# Results for crystals of the NiAs type: formation energy, lattice parameter a and minimum direct gap

The table lists the formation energy, lattice parameter a and minimum direct gap of 8 crystals of the NiAs type, calculated with PBEsol in Quantum ESPRESSO. The mean atomic mass is not a result of the calculations but follows from the formula.

```
crystal  formation energy (eV/atom)  a (Å)  minimum direct gap (eV)  mean atomic mass (u)
GaN                           -0.04  2.970                      1.7                  41.9
ZnS                           -0.53  3.564                      1.8                  48.7
MgTe                          -0.84  4.181                      2.0                  76.0
MgSe                          -1.25  3.830                      2.4                  51.6
SrO                           -2.75  3.522                      3.1                  51.8
BeS                           -0.67  3.269                      3.4                  20.5
MgS                           -1.47  3.629                      3.5                  28.2
LiI                           -1.39  4.154                      4.4                  66.9
```

The lattice parameter a and the mean atomic mass tend to rise together, with a larger lattice parameter a usually accompanied by a higher mean atomic mass. The tendency does not hold for MgS compared with SrO. With lattice parameter a values of 3.629 Å and 3.522 Å, their mean atomic masses are 28.2 u and 51.8 u, so the mean atomic mass of MgS is lower.